This table covers 16 point defects in crystals that contain yttrium. The columns give change in volume per atom, maximum gap near the Fermi level and distance to the site's neighbours, calculated with PBEsol using the unnamed code.

| crystal | crystal structure | defect | change in volume (%) | max. gap near the Fermi level (eV) | mean distance to neighbours (Å) |
|---|---|---|---|---|---|
| YAlAsP | Pmm2 | 10% Si | -0.982 | 0.3 | 2.3319 |
| YAl3B4O12 | R32 | In-doped, cell of 40 atoms | 4.965 | 4.3 | 1.9565 |
| LaYO3 | P-3m1 | 4.17% F | 0.413 | 3.7 | 2.3617 |
| Y2C3N6 | C2/m | 8.33% As | 24.103 | 1.9 | 1.7938 |
| LuYTa2O8 | C2 | 12.5% N | 1.206 | 2.9 | 1.9907 |
| YTaO4 | P2/c | 6.25% Se | 12.458 | 3.2 | 2.4688 |
| YSc2InN4 | I-4m2 | 25% Ti | -2.353 | 0.4 | 2.1991 |
| YVO4 | I4_1/a | S-doped, cell of 24 atoms | 4.484 | 1.6 | 2.1424 |
| LuYO2F2 | R3m | Se-doped, cell of 24 atoms | 22.763 | 4.2 | 3.1196 |
| YAlO3 | R32 | 4.17% N | 0.540 | 2.9 | 2.0866 |
| BaYCuS3 | Cmcm | Ag-doped, cell of 36 atoms | 0.903 | 1.1 | 2.4951 |
| Y2ScInN4 | C2/m | Mg-doped, cell of 32 atoms | -0.659 | 0.9 | 2.3540 |
| YAl2InN4 | P-42m | 12.5% C | 1.436 | 0.7 | 2.1149 |
| Y2Si2O7 | C2/m | 16.7% Sc | -2.280 | 4.9 | 2.1179 |
| LuYGa2O6 | Imm2 | 8.33% Cl | 11.128 | 2.5 | 2.4934 |
| BaYAgTe3 | Cmcm | Bi-doped, cell of 36 atoms | -0.164 | 0.4 | 3.0324 |

Se-doped LuYO2F2 has the largest distance to the site's neighbours in the table, at 3.1196 Å. Y2C3N6 with 8.33% As has the smallest, at 1.7938 Å. Between the distance to the site's neighbours and the maximum gap near the Fermi level, this table shows no clear connection.